Below are the degree of spin polarisation near the Fermi level and volume per atom of 13 crystals of four elements. All values come from PBE calculations run in Quantum ESPRESSO 7.5.

\begin{tabular}{lrr}
\hline
crystal & degree of spin polarisation (\%) & volume per atom (Å³) \\
\hline
Cs2IrI3Cl3 (R3m) & 83.02 & 39.40 \\
K2FeCuF6 (P4/mmm) & 64.15 & 14.61 \\
YMn2Ge2C (P4/mmm) & 21.95 & 13.95 \\
FeNiPdIr (Pmmm) & 5.55 & 13.36 \\
CoPb2TeO6 (Fm-3m) & 97.81 & 13.26 \\
TiHClO (Pmm2) & 11.07 & 12.99 \\
FeCoNi3Pt3 (P-4m2) & 70.64 & 12.98 \\
BaRu2PbO6 (I-42m) & 26.31 & 12.97 \\
KLaRu2O6 (P4/mmm) & 13.73 & 12.40 \\
MnCoNi5Pt (Pmmm) & 49.38 & 11.86 \\
HfCrWC3 (P3m1) & 19.51 & 10.58 \\
Mn2FeSiC (P4/mmm) & 43.76 & 10.38 \\
Ta2Cr3CN4 (P3m1) & 30.72 & 9.42 \\
\hline
\end{tabular}

Among these crystals, CoPb2TeO6 has the highest degree of spin polarisation near the Fermi level (97.81 %) and FeNiPdIr the lowest (5.55 %). No clear connection between volume per atom and degree of spin polarisation near the Fermi level appears in these results. Taking the 3 crystals that contain cobalt separately, their mean degree of spin polarisation near the Fermi level is 72.61 %, and that of the others 31.98 %.